### Crystals of four elements and their elastic constant C33 and volume per atom

Calculations with PET-MAD-S 1.6 in UPET provided the elastic constant C33 and volume per atom for the 9 crystals of four elements in the following table.

| crystal | structure | C33 (GPa) | volume per atom (Å³) |
|---|---|---|---|
| Ga2InB3N6 | P3m1 | 665.7 | 9.223 |
| Li2ZrWO6 | R3 | 238.0 | 10.667 |
| Ta2WCN2 | P3m1 | 693.8 | 10.748 |
| GaBAsP | R3m | 256.2 | 16.820 |
| Si2Ge3Sn2C | R3m | 159.4 | 21.614 |
| TiZnCu2Se4 | I-42m | 82.8 | 21.947 |
| HfHgSbN | P3m1 | 96.2 | 24.697 |
| MgSnTeC | R3m | 79.5 | 24.733 |
| Be2Cd2Te3Se | R3m | 105.5 | 27.043 |

Crystals with a larger volume per atom mostly have a lower elastic constant C33. For Be2Cd2Te3Se and TiZnCu2Se4, the tendency is reversed. Although Be2Cd2Te3Se has the larger volume per atom (27.043 Å³ against 21.947 Å³), its elastic constant C33 of 105.5 GPa is higher than that of TiZnCu2Se4, 82.8 GPa. With almost equal volume per atom, 10.667 Å³ for Li2ZrWO6 and 10.748 Å³ for Ta2WCN2, the two differ clearly in elastic constant C33: 238.0 GPa against 693.8 GPa. At 27.043 Å³, the volume per atom of Be2Cd2Te3Se is the largest in the table, while Ga2InB3N6 has the smallest, 9.223 Å³.

Not all of these crystals need to be makeable, and calculations of this kind do not settle the question. Some exist only on paper.